### Films with (110) faces, calculated mean nearest-neighbour distance and surface energy

For 11 films with (110) faces, the table gives the mean nearest-neighbour distance and surface energy, as calculated with PET-OMat-S in UPET 0.3.1.

<table>
<tr><th>crystal</th><th>crystal structure</th><th>film</th><th>mean nearest-neighbour distance (Å)</th><th>surface energy (J/m²)</th></tr>
<tr><td>GdC2(110)</td><td>I4/mmm</td><td>13.0 Å</td><td>1.6998</td><td>0.545</td></tr>
<tr><td>SiS2(110)</td><td>I-42d</td><td>7.6 Å</td><td>2.0776</td><td>0.554</td></tr>
<tr><td>NaCr2S4(110)</td><td>P2/m</td><td>9.0 Å</td><td>2.3713</td><td>0.400</td></tr>
<tr><td>Co2NiMo2(110)</td><td>I4/mmm</td><td>3.7 Å</td><td>2.3846</td><td>2.434</td></tr>
<tr><td>AlCo(110)</td><td>CsCl type</td><td>10.1 Å</td><td>2.4392</td><td>2.087</td></tr>
<tr><td>ZnSe(110)</td><td>zinc blende</td><td>18.3 Å</td><td>2.4571</td><td>0.303</td></tr>
<tr><td>Fe2Ni(110)</td><td>I4/mmm</td><td>8.8 Å</td><td>2.4642</td><td>2.481</td></tr>
<tr><td>FeCoPd2(110)</td><td>Pmmm</td><td>4.4 Å</td><td>2.5084</td><td>1.533</td></tr>
<tr><td>MnZn(110)</td><td>CsCl type</td><td>8.5 Å</td><td>2.6234</td><td>1.390</td></tr>
<tr><td>YPbPS(110)</td><td>P4/mmm</td><td>11.6 Å</td><td>2.8083</td><td>0.376</td></tr>
<tr><td>SrAg2(110)</td><td>Imma</td><td>10.3 Å</td><td>2.9650</td><td>0.621</td></tr>
</table>

Mean nearest-neighbour distance and surface energy appear unrelated in these data. Surface energy: maximum 2.481 J/m² (Fe2Ni(110)), minimum 0.303 J/m² (ZnSe(110)).